The table lists the density of states near the Fermi level and maximum shift of a host atom of 17 point defects in crystals that contain vanadium. All values were calculated with PBEsol in the unnamed code.

| crystal | crystal structure | defect | DOS within 0.4 eV of the Fermi level (states/eV per atom) | max. shift of a host atom (Å) |
|---|---|---|---|---|
| Hf2TiVO8 | P2/m | V-on-Hf antisite, cell of 24 atoms | 0.295 | 0.143 |
| Ti3VO8 | Cmmm | H interstitial, cell of 25 atoms | 0.311 | 0.257 |
| Ti2VCN2 | P3m1 | Ti vacancy (next to 6 N), cell of 23 atoms | 0.349 | 0.117 |
| Nb2VSi6 | C222 | Nb vacancy, cell of 35 atoms | 0.357 | 0.180 |
| TiVO4 | P-42_1m | V-on-Ti antisite, cell of 24 atoms | 0.400 | 0.096 |
| TiVGe4 | F222 | Ti-on-V antisite, cell of 36 atoms | 0.428 | 0.028 |
| Hf2V2SiGe | P4mm | Si-on-Ge antisite, cell of 24 atoms | 0.467 | 0.024 |
| V2AlC | P6_3/mmc | Al-on-V antisite, cell of 32 atoms | 0.510 | 0.051 |
| Zr2V2SiGe | P4mm | V interstitial, cell of 25 atoms | 0.572 | 0.927 |
| HfVN2 | P-6m2 | H interstitial, cell of 33 atoms | 0.573 | 0.141 |
| V3Al2WC2 | P3m1 | V-on-Al antisite (next to 6 Al, 3 V and 3 W), cell of 32 atoms | 0.576 | 0.019 |
| NbV2Te6 | C2/m | V interstitial, cell of 28 atoms | 0.616 | 0.133 |
| VCo4Ni3Si4 | Pm | Si-on-Ni antisite (site 3 of 3), cell of 24 atoms | 0.753 | 0.269 |
| VNi2 | Immm | Ni vacancy, cell of 26 atoms | 0.888 | 0.057 |
| Ta2V3Mn | R-3m | Ta vacancy, cell of 23 atoms | 0.908 | 0.074 |
| TaV2 | cubic Laves | V vacancy, cell of 23 atoms | 1.149 | 0.170 |
| V5Mo | P-3m1 | V-on-Mo antisite, cell of 36 atoms | 1.427 | 0.042 |

The maximum shift of a host atom is largest for the V interstitial in Zr2V2SiGe (0.927 Å) and smallest for the V-on-Al antisite in V3Al2WC2 (0.019 Å). Knowing the maximum shift of a host atom of a crystal in this table says little about its density of states near the Fermi level.